Table of band gap and net spin moment per atom for sheets that contain chromium

The following table holds calculated band gap and net spin moment per atom for 8 sheets that contain chromium. The calculations used LDA and were run in FLEUR MaX-R8.1. The crystal structures had been relaxed beforehand with rev-vdW-DF2.

| crystal | form | band gap (eV) | net moment per atom (μB) |
|---|---|---|---|
| Cr2TeSe2 | single layer | 0.000 | 1.20 |
| CrCl3 | single layer | 1.543 | 0.75 |
| CrPI | turned 180°, P over Cr | 0.000 | 0.66 |
| HfCrTe2S2 | single layer | 0.000 | 0.40 |
| CrTe2 | 3 layers | 0.000 | 0.78 |
| CrBr3 | single layer | 1.339 | 0.75 |
| CrSiTe3 | single layer | 0.337 | 0.60 |
| CrPCl | single layer | 0.589 | 0.67 |

No tendency connects the band gap with the net spin moment per atom among these crystals.